# Calculated bulk modulus, elastic constant C44 and elastic constant C13 of crystals that contain copper

The table below lists the bulk modulus, elastic constant C44 and elastic constant C13 of 14 crystals that contain copper, as calculated with SevenNet-l3i5 in SevenNet 0.13.0.

\begin{tabular}{lrrrr}
\hline
crystal & structure & bulk modulus (GPa) & C44 (GPa) & C13 (GPa) \\
\hline
Ba2CuO2F & R-3m & 41 & 12.0 & 31.5 \\
BaMnCu2 & P4/mmm & 44 & 37.7 & 31.8 \\
TlCu3O2 & R-3m & 53 & 5.0 & 43.0 \\
Sr2NiCuP2 & P-6m2 & 69 & 30.2 & 44.1 \\
NiCu2PdSn4 & P-3m1 & 85 & 36.3 & 64.5 \\
Al4CuRu & R-3m & 93 & 18.4 & 74.8 \\
CdCuO2 & R3m & 104 & 11.5 & 79.9 \\
Al3Cu3Ru2 & P-6m2 & 125 & 6.4 & 77.7 \\
ScCu2IN2 & I-4m2 & 127 & 19.6 & 94.9 \\
Al3CoCu & P3m1 & 132 & 47.1 & 83.0 \\
NaNb2CuO6 & R3 & 132 & 31.2 & 92.6 \\
Mg2ZnCuO4 & P4mm & 161 & 84.7 & 135.8 \\
AlNi2Cu & P4/mmm & 176 & 90.7 & 161.3 \\
CuIr & P4/mmm & 218 & 77.5 & 194.6 \\
\hline
\end{tabular}

No crystal in the table exceeds CuIr in bulk modulus, which reaches 218 GPa there, and none falls below Ba2CuO2F, at 41 GPa. By and large, bulk modulus and elastic constant C13 rise together in this table, with a higher bulk modulus usually meaning a higher elastic constant C13. An exception is Al3CoCu: its bulk modulus is higher than that of ScCu2IN2 (132 GPa against 127 GPa), yet its elastic constant C13 is lower (83.0 GPa against 94.9 GPa).